## A table of lattice parameter c, elastic constant C13 and static permittivity for crystals with the wurtzite structure

This table covers 12 crystals with the wurtzite structure. For each, it gives the lattice parameter c, elastic constant C13 and static permittivity, calculated with PBEsol in VASP 6.6.1.

```
crystal,c (Å),C13 (GPa),static relative permittivity
AgH,5.0524,76.6,12.4
ZnS,6.2118,46.8,8.8
BeSe,5.9713,31.7,7.7
MgO,5.0159,99.9,6.0
AlAs,6.5881,36.5,11.5
GeC,5.2948,48.2,11.0
LiI,7.2664,12.4,5.0
GaN,5.1836,91.6,10.4
MgSe,6.7823,35.7,7.3
BAs,5.5650,28.3,9.8
SiC,5.0505,56.4,10.6
AlP,6.3397,45.9,10.7
```

The elastic constant C13 is highest for MgO, at 99.9 GPa, and lowest for LiI, at 12.4 GPa. A trend links the two properties. When the lattice parameter c is larger, the elastic constant C13 is usually lower. Compare AlAs with BAs. The lattice parameter c of AlAs is larger, at 6.5881 Å against 5.5650 Å. But its elastic constant C13 is higher, at 36.5 GPa against 28.3 GPa. MgO and SiC nearly match in lattice parameter c: 5.0159 Å against 5.0505 Å. In elastic constant C13 they do not: 99.9 GPa against 56.4 GPa.